We report the Debye temperature, density and effective electron mass of 11 crystals that contain cadmium, calculated at the PBEsol level with Quantum ESPRESSO.

```
crystal             elastic Debye temperature (K)  density (g/cm³)  electron mass (mₑ)
Ca2CdC3N6 (C2/m)                            355.9            3.130                0.96
Cd2HgF6 (Immm)                              264.1            7.397                0.35
Mg3CdO4 (P-43m)                             430.2            4.011                0.28
MgZnCdS3 (C222_1)                           286.6            3.744                0.19
MgZn2CdO4 (I-42m)                           354.3            5.389                0.17
Cd6SeS5 (P3m1)                              211.0            4.983                0.10
Cd4SeS3 (P-43m)                             207.6            5.059                0.09
Cd3SeS2 (I-4m2)                             204.4            5.127                0.08
AlCd2AgSe4 (I-42m)                          199.0            5.389                0.08
ZnCdTe2 (R3m)                               186.3            5.785                0.07
Cd4Se3S (P-43m)                             189.4            5.456                0.06
```

A higher Debye temperature mostly goes with a larger effective electron mass, though not in every case. Compared with Cd2HgF6, MgZn2CdO4 has a higher Debye temperature (354.3 K versus 264.1 K) and yet a smaller effective electron mass (0.17 mₑ versus 0.35 mₑ). For Ca2CdC3N6 and MgZn2CdO4, the Debye temperatures almost coincide at 355.9 K and 354.3 K, while the effective electron masses are 0.96 mₑ and 0.17 mₑ.